### Point defects in crystals that contain niobium and their distance to the site's neighbours and substitution energy

So what we're looking at is distance to the site's neighbours and substitution energy for 7 point defects in crystals that contain niobium, all calculated with PBE+D3(BJ) in VASP 6.6.1.

```
crystal	crystal structure	defect	mean distance to neighbours (Å)	substitution energy (eV)
NbSn2S6	P-3m1	P-doped, cell of 36 atoms	2.48	1.5
TaNbSe3S	P3m1	Sb-doped, cell of 24 atoms	2.76	3.5
NbWSe2S2	P3m1	Fe-doped, cell of 24 atoms	2.41	1.4
NbW2MoSe8	P-6m2	As-doped, cell of 36 atoms	2.55	1.5
NbReTeS3	P3m1	P-doped, cell of 24 atoms	2.41	-1.0
NbWS4	P-6m2	Br-doped, cell of 24 atoms	2.60	1.0
NbWSe4	P-6m2	In-doped, cell of 24 atoms	2.70	3.7
```

Now compare distance to the site's neighbours with substitution energy: crystals with a larger distance to the site's neighbours mostly have a higher substitution energy too. If you compare Br-doped NbWS4 with P-doped NbSn2S6, it goes against the trend. Br-doped NbWS4 has the larger distance to the site's neighbours (2.60 Å against 2.48 Å), and still its substitution energy (1.0 eV) is lower than that of P-doped NbSn2S6 (1.5 eV). All defects here carry no charge. Their energies assume that atoms are exchanged with the pure elements.